Density of states near the Fermi level, outward shift of the neighbours and maximum shift of a host atom for a set of point defects in crystals that contain vanadium

Using VASP 6.6.1 with r2SCAN, we calculated the density of states near the Fermi level, outward shift of the neighbours and maximum shift of a host atom of 11 point defects in crystals that contain vanadium. The results are tabulated here.

```
crystal   crystal structure                                      defect  DOS within 0.4 eV of the Fermi level (states/eV per atom)  mean outward shift of neighbours (Å)  max. shift of a host atom (Å)
V                       bcc                 V vacancy, cell of 31 atoms                                                       1.41                                -0.174                            0.2
VIr3                 I4/mmm          Ir-on-V antisite, cell of 32 atoms                                                       0.78                                 0.025                            0.0
V3Ir                  Pm-3n          V-on-Ir antisite, cell of 32 atoms                                                       0.72                                -0.016                            0.0
NbVC                   P3m1                Nb vacancy, cell of 26 atoms                                                       0.55                                 0.075                            0.1
TiVCN                P4/mmm                 N vacancy, cell of 31 atoms                                                       0.54                                 0.094                            0.1
V2RuMo              Heusler         Mo-on-Ru antisite, cell of 32 atoms                                                       0.50                                 0.005                            0.0
HfTiVN3                P3m1                Ti vacancy, cell of 23 atoms                                                       0.40                                 0.065                            0.2
Ta2VC3                P-3m1          V-on-Ta antisite, cell of 24 atoms                                                       0.39                                -0.032                            0.1
TiVC2                  R-3m                 C vacancy, cell of 27 atoms                                                       0.36                                 0.105                            0.1
TaVN2                   P-6   V vacancy (site 3 of 3), cell of 35 atoms                                                       0.25                                 0.094                            0.1
TaNb2VO8               Cmm2  Nb vacancy (site 2 of 2), cell of 23 atoms                                                       0.20                                 0.210                            0.4
```

The highest density of states near the Fermi level in the table belongs to the V vacancy in V (1.41 states/eV per atom), the lowest to the Nb vacancy in TaNb2VO8 (0.20 states/eV per atom). Crystals with a higher density of states near the Fermi level tend to have a smaller outward shift of the neighbours. For the Nb vacancy in NbVC and the V-on-Ta antisite in Ta2VC3, the trend is reversed: 0.55 states/eV per atom against 0.39 states/eV per atom in density of states near the Fermi level, but 0.075 Å against -0.032 Å in outward shift of the neighbours, so the outward shift of the neighbours of the Nb vacancy in NbVC is larger. Among the 3 crystals that contain tantalum, the mean density of states near the Fermi level is 0.28 states/eV per atom. For all others it is 0.66 states/eV per atom.